# Calculated Debye temperature, formation energy and lattice parameter a of crystals of space group P31m that contain oxygen

For 12 crystals of space group P31m that contain oxygen, the Debye temperature, formation energy and lattice parameter a were calculated with MACE-MPA-0 in MACE 0.3.16, and the results are collected in the following table.

```
crystal      elastic Debye temperature (K)  formation energy (eV/atom)   a (Å)
Na6Te5O                             134.88                     -0.8311  8.2083
MgZn2Cd3O6                          306.20                     -1.5161  5.9452
Mg2Zn9SnO12                         315.67                     -1.6974  5.7542
MgZn3Cd2O6                          327.34                     -1.6052  5.8966
Zn5CuO6                             354.30                     -1.3746  5.6881
CaZn5O6                             365.28                     -1.8022  5.8456
Mg2Zn3CdO6                          381.53                     -1.8933  5.7949
MgZn5O6                             412.67                     -1.7731  5.6837
Li4CS6O                             415.91                     -0.4713  5.6599
Zn5BeO6                             457.08                     -1.7608  5.5240
Li3AlGa2O6                          523.58                     -2.2042  5.4117
Li3Al2GaO6                          588.31                     -2.4165  5.3654
```

Crystals with a larger lattice parameter a tend to have a lower Debye temperature. An exception is provided by CaZn5O6 and Mg2Zn9SnO12. The lattice parameter a is larger for CaZn5O6, at 5.8456 Å compared with 5.7542 Å, yet the Debye temperature of CaZn5O6 is higher, at 365.28 K compared with 315.67 K. Averaged over the 3 crystals that contain lithium, the Debye temperature amounts to 509.27 K. For the rest of the table the corresponding mean is 339.44 K. Among the crystals listed, Li3Al2GaO6 has the highest Debye temperature, at 588.31 K, whereas the lowest Debye temperature, 134.88 K, belongs to Na6Te5O.